What this table holds is the transverse speed of sound, maximum zone-centre phonon frequency without LO shift, elastic constant C12 and elastic constant C33 of 21 crystals of four elements. None of it is measured: every value comes from PET-OMAD-S calculations run in UPET 0.3.1.

| crystal | structure | transverse speed of sound (km/s) | max. phonon at Γ, no LO shift (cm⁻¹) | C12 (GPa) | C33 (GPa) |
|---|---|---|---|---|---|
| Hf3WCN3 | P4mm | 3.097 | 625 | 243.1 | 586.95 |
| Al3NiRhRu | P4mm | 3.666 | 375 | 140.5 | 322.69 |
| Hf5NbAl2C4 | P3m1 | 3.251 | 622 | 83.3 | 259.14 |
| PdPtSnSb | P3m1 | 1.860 | 204 | 101.3 | 205.53 |
| AlTlAsP | R3m | 2.279 | 403 | 41.7 | 116.44 |
| AlAgHg2Se4 | I-42m | 1.542 | 335 | 48.7 | 63.33 |
| NbVCO | R3m | 3.236 | 740 | 164.3 | 320.25 |
| Y6AlInN8 | P-42m | 2.579 | 603 | 105.0 | 132.12 |
| SrMg2InGe | I4mm | 2.501 | 249 | 25.5 | 81.32 |
| YTaGa3Ag3 | P-4m2 | 2.089 | 202 | 69.8 | 141.44 |
| Ti2MoCN2 | I4/mmm | 4.831 | 603 | 238.1 | 501.33 |
| In2BSb2P | I-4m2 | 2.191 | 481 | 37.0 | 98.98 |
| Ga3In2SbAs4 | R3m | 2.245 | 253 | 34.8 | 108.04 |
| Ba2CuIO2 | R-3m | 1.605 | 638 | 35.4 | 60.51 |
| VWSi2C4 | P3m1 | 3.466 | 795 | 133.7 | 418.45 |
| Li4Ag2PbBi | R3m | 1.429 | 310 | 30.4 | 92.09 |
| GaCdSbSe | R3m | 1.928 | 221 | 34.0 | 90.18 |
| AlB2PN2 | P3m1 | 6.206 | 953 | 159.2 | 513.21 |
| Ba3In2Cl2O5 | I4/mmm | 2.321 | 687 | 81.9 | 86.92 |
| HgPb2TeS2 | P3m1 | 0.875 | 211 | 48.9 | 22.01 |
| Al3Ga3Sb5P | P3m1 | 2.405 | 410 | 33.7 | 102.31 |

Looking across the table, a higher elastic constant C12 tends to come with a higher elastic constant C33. Compare HgPb2TeS2 with Al3Ga3Sb5P. The elastic constant C12 is higher for HgPb2TeS2 (48.9 GPa against 33.7 GPa), but the elastic constant C33 of HgPb2TeS2 is lower (22.01 GPa against 102.31 GPa).